For 16 crystals of three elements we compute the maximum zone-centre phonon frequency without LO shift and volume per atom with MACE-MPA-0, using MACE, and collect the results in the table below. We derive the mean atomic mass from the formula alone, not from the calculations.

| crystal | structure | max. phonon at Γ, no LO shift (cm⁻¹) | mean atomic mass (u) | volume per atom (Å³) |
|---|---|---|---|---|
| BeNiCu2 | P4/mmm | 334.79 | 49 | 10.67 |
| YTaN2 | P6_3/mmc | 590.61 | 74 | 12.00 |
| FeAsO4 | Cmcm | 812.86 | 32 | 12.32 |
| MnNi6Pd5 | P4/mmm | 233.82 | 78 | 13.09 |
| SiAs2O7 | P6_3/m | 986.75 | 29 | 13.55 |
| Ni3Cu3Sn2 | Pm | 217.90 | 76 | 13.58 |
| Ti3CoSi4 | Pm | 412.00 | 39 | 13.88 |
| NiPdSi4 | P4/mmm | 304.19 | 46 | 14.98 |
| CdCo2Hg | Heusler | 163.97 | 108 | 15.63 |
| Al2B3As5 | R3m | 471.55 | 46 | 17.61 |
| SrHfO2 | R3m | 536.39 | 75 | 17.95 |
| ScAlAs2 | Pnma | 285.01 | 55 | 20.16 |
| TiSiO4 | F-43m | 1007.84 | 23 | 20.87 |
| Y2ZnRh | P4/mmm | 149.19 | 87 | 21.53 |
| SnSiO4 | P6_3mc | 1083.98 | 35 | 22.91 |
| LaLuS3 | Pnma | 344.51 | 82 | 24.23 |

Crystals with a higher maximum zone-centre phonon frequency without LO shift mostly have a lower mean atomic mass. One exception concerns SrHfO2 and NiPdSi4: SrHfO2 has the higher maximum zone-centre phonon frequency without LO shift, 536.39 cm⁻¹ compared with 304.19 cm⁻¹, but its mean atomic mass, 75 u, is higher than the 46 u of NiPdSi4. A comparison of YTaN2 with Ti3CoSi4 gives one more exception. The maximum zone-centre phonon frequency without LO shift is higher for YTaN2 (590.61 cm⁻¹) than for Ti3CoSi4 (412.00 cm⁻¹), but the mean atomic mass is higher for YTaN2 (74 u) than for Ti3CoSi4 (39 u). For the maximum zone-centre phonon frequency without LO shift, SnSiO4 marks the upper end of the table at 1083.98 cm⁻¹, and Y2ZnRh marks the lower end at 149.19 cm⁻¹. Averaged over the 5 crystals that contain oxygen, the maximum zone-centre phonon frequency without LO shift is 885.56 cm⁻¹. For the rest of the table it is 318.87 cm⁻¹.